For 16 crystals of three elements, the elastic constant C44, maximum zone-centre phonon frequency without LO shift and elastic constant C11 were calculated with PET-OMAD-S in UPET, and the results are collected in the table.

```
crystal	structure	C44 (GPa)	max. phonon at Γ, no LO shift (cm⁻¹)	C11 (GPa)
AlBO3	R-3c	101.19	1239	493.2
InBN2	R3m	68.74	1148	83.4
TaSi7C8	P3m1	75.53	887	434.0
TaGaC2	P6_3mc	42.80	806	279.4
ZrTiC2	P-6m2	188.79	628	388.6
TiTaN2	P-6m2	140.57	613	517.1
ScZr2C3	I4/mmm	96.30	592	358.7
Sc3InO	Pm-3m	63.18	495	175.4
YVSe4	I4_1/amd	16.26	385	86.4
Ga5Sb4P	R3m	24.26	335	93.2
ZrAl2Ru	F-43m	75.83	320	159.5
Mg2SeS	P-4m2	20.53	317	73.8
In3SbP2	I-4m2	31.37	298	89.7
TlCu2S2	I4/mmm	16.50	286	89.2
CaHg2Bi2	P-3m1	0.60	163	64.8
In3Te2S	P-3m1	20.44	143	73.4
```

On the whole, the elastic constant C44 and the elastic constant C11 rise together: where the elastic constant C44 is higher, the elastic constant C11 is mostly higher too. The trend does not hold everywhere. Compared with Ga5Sb4P, InBN2 has a higher elastic constant C44 (68.74 GPa against 24.26 GPa), but its elastic constant C11 is lower (83.4 GPa against 93.2 GPa). The 3 crystals that contain tantalum have a mean elastic constant C11 of 410.2 GPa, compared with 171.5 GPa for the others.